### Crystals that contain cobalt compared by net spin moments per atom

Calculations with PBE in SIESTA give the net spin moments per atom of 17 crystals that contain cobalt, collected in the table below. Before these calculations, the crystal structures had been relaxed with PBEsol. Mean atomic mass comes straight from the formula rather than from the calculations.

```
crystal	structure	net moment per atom (μB)	mean atomic mass (u)
CoIr3	Cmmm	0.00	159
LaYCo4Au4As4	Pm	0.13	111
CoPtMo6	Pm-3	0.23	104
Co2Rh3Ru7	P-62m	0.10	95
TaNbCo4	P-6m2	0.16	85
Y6CoBr10	P-1	0.06	82
Co3NiSn2	Amm2	0.48	79
Rb2CoSe2	Ibam	0.60	78
MnCo6Pt	Fm-3m	1.58	75
Co3Pd	Cu3Au type	1.36	71
Fe2Co6Ni6PdPt	I-42m	1.23	70
CoSnBi2O6	R3	0.30	69
Co4Rh	I4/mmm	1.43	68
K2CoSe2	Ibam	0.60	59
Fe3CoNi4	Pm	1.47	58
AlFeCo2	Heusler	1.25	50
Co3Ni3N2	P312	0.32	48
```

By and large, the higher the mean atomic mass, the smaller the net spin moment per atom. Not every pair fits. With a mean atomic mass of 75 u, MnCo6Pt is ahead of Co3Ni3N2 at 48 u, but its net spin moment per atom of 1.58 μB is larger than the 0.32 μB of Co3Ni3N2.

MnCo6Pt tops the list for net spin moment per atom with 1.58 μB, while CoIr3 comes last with 0.00 μB. For net spin moment per atom, the 3 crystals that contain iron average 1.32 μB, against 0.53 μB for the others. Fe2Co6Ni6PdPt and CoSnBi2O6 have nearly the same mean atomic mass, 70 u and 69 u, but clearly different net spin moments per atom: 1.23 μB and 0.30 μB.